A survey of point defects in crystals that contain tin by calculated distance to the site's neighbours and substitution energy

In what follows, 8 point defects in crystals that contain tin are compared by their distance to the site's neighbours and substitution energy, all calculated with PET-MAD-S 1.6+D3(BJ) in UPET.

| crystal | crystal structure | defect | mean distance to neighbours (Å) | substitution energy (eV) |
|---|---|---|---|---|
| Sr2HfSnO6 | I4/m | Al-doped, cell of 40 atoms | 1.952 | −1.84 |
| Cu2ZnSnS4 | I-4 | Mg-doped, cell of 32 atoms | 2.426 | −1.75 |
| SnSe2 | CdI2 type | I-doped, cell of 27 atoms | 3.045 | −0.30 |
| HfSn3SeS7 | Pm | In-doped, cell of 24 atoms | 2.629 | 0.38 |
| PtSnSe2S2 | Pm | Sb-doped, cell of 24 atoms | 2.713 | 0.82 |
| Ba2TiSnO6 | Fm-3m | In-doped, cell of 40 atoms | 2.145 | 1.53 |
| Si4SnC5 | P3m1 | B-doped, cell of 40 atoms | 1.948 | 1.89 |
| SnS2 | CdI2 type | P-doped, +1.6% biaxial strain in the (0001) plane, cell of 27 atoms | 2.582 | 2.33 |

Across these crystals, the distance to the site's neighbours does not follow the substitution energy in any evident way. Of the crystals listed, I-doped SnSe2 has the largest distance to the site's neighbours, 3.045 Å, and B-doped Si4SnC5 the smallest, 1.948 Å. Averaged over the 3 crystals that contain selenium, the distance to the site's neighbours comes to 2.796 Å, while the others average 2.211 Å.